## Computed effective electron mass, effective hole mass, volume per atom and minimum direct gap of crystals of space group P3m1 that contain sulfur

Using PBE+D3(BJ) in VASP 6.6.1, we calculated the effective electron mass, effective hole mass, volume per atom and minimum direct gap of 10 crystals of space group P3m1 that contain sulfur, which the table below summarizes.

```json
[
  {"crystal": "Cd8Se3S5", "electron mass (mₑ)": 0.09, "hole mass (mₑ)": 0.3, "volume per atom (Å³)": 26.409, "minimum direct gap (eV)": 0.6},
  {"crystal": "Al2Tl2Se3S", "electron mass (mₑ)": 0.10, "hole mass (mₑ)": 0.3, "volume per atom (Å³)": 26.205, "minimum direct gap (eV)": 0.6},
  {"crystal": "ZnCdSeS", "electron mass (mₑ)": 0.11, "hole mass (mₑ)": 0.3, "volume per atom (Å³)": 23.771, "minimum direct gap (eV)": 0.6},
  {"crystal": "Ga3InSeS3", "electron mass (mₑ)": 0.16, "hole mass (mₑ)": 0.3, "volume per atom (Å³)": 23.389, "minimum direct gap (eV)": 1.1},
  {"crystal": "Sn5Se9S", "electron mass (mₑ)": 0.27, "hole mass (mₑ)": 0.7, "volume per atom (Å³)": 25.264, "minimum direct gap (eV)": 0.8},
  {"crystal": "Sn4Se5S3", "electron mass (mₑ)": 0.31, "hole mass (mₑ)": 0.8, "volume per atom (Å³)": 23.132, "minimum direct gap (eV)": 0.8},
  {"crystal": "Sn5SeS9", "electron mass (mₑ)": 0.39, "hole mass (mₑ)": 0.5, "volume per atom (Å³)": 22.817, "minimum direct gap (eV)": 1.2},
  {"crystal": "W4TeS7", "electron mass (mₑ)": 0.45, "hole mass (mₑ)": 0.9, "volume per atom (Å³)": 18.156, "minimum direct gap (eV)": 1.0},
  {"crystal": "Al8Te2Se3S3", "electron mass (mₑ)": 0.49, "hole mass (mₑ)": 0.3, "volume per atom (Å³)": 24.629, "minimum direct gap (eV)": 1.1},
  {"crystal": "ZrHf3Se4S4", "electron mass (mₑ)": 0.50, "hole mass (mₑ)": 0.3, "volume per atom (Å³)": 22.927, "minimum direct gap (eV)": 0.6}
]
```

The volume per atom mostly decreases as the effective electron mass increases. Al8Te2Se3S3 departs from this trend. Its effective electron mass is larger than that of Sn4Se5S3 (0.49 mₑ against 0.31 mₑ), yet its volume per atom is larger (24.629 Å³ against 23.132 Å³). Values of the volume per atom lie between 18.156 Å³, for W4TeS7, and 26.409 Å³, for Cd8Se3S5.

Calculations of this kind do not show whether all of these crystals can be made, and some exist only on paper.